Minimum direct gaps of crystals of space group Cm: calculated values

Calculations with LDA in GPAW gave the minimum direct gaps for 11 crystals of space group Cm, which are tabulated below. Prior to these calculations, the structures were relaxed with PBE+D3(BJ). Values of the mean atomic mass were taken from the formula of each crystal rather than from the calculations.

```
crystal     mean atomic mass (u)  minimum direct gap (eV)
CaMgBr2Cl2                    49                      4.2
Al6Se5S                       49                      1.5
WMo3S8                        61                      1.4
WMoO4                         57                      1.3
W4Se5S3                      102                      1.3
Sn2SeS3                       69                      0.7
Ga6Se5S                       70                      0.7
ScSbTe2Se                    100                      0.5
In6Se5S                       93                      0.2
In4Se3S                       91                      0.2
Bi3SbTe6                     151                      0.1
```

The minimum direct gap ranged from 0.1 eV for Bi3SbTe6 to 4.2 eV for CaMgBr2Cl2. The minimum direct gap tended to fall as the mean atomic mass rose. One deviation concerned W4Se5S3 and In4Se3S. Although W4Se5S3 had the higher mean atomic mass, with 102 u against 91 u, its minimum direct gap (1.3 eV) was larger than that of In4Se3S (0.2 eV). Replacing one element by the next heavier member of its group decreased the minimum direct gap at each step: Al6Se5S 1.5 eV, Ga6Se5S 0.7 eV, In6Se5S 0.2 eV. Averaged over the 7 crystals that contain selenium, the minimum direct gap was 0.7 eV. The remaining crystals averaged 1.8 eV.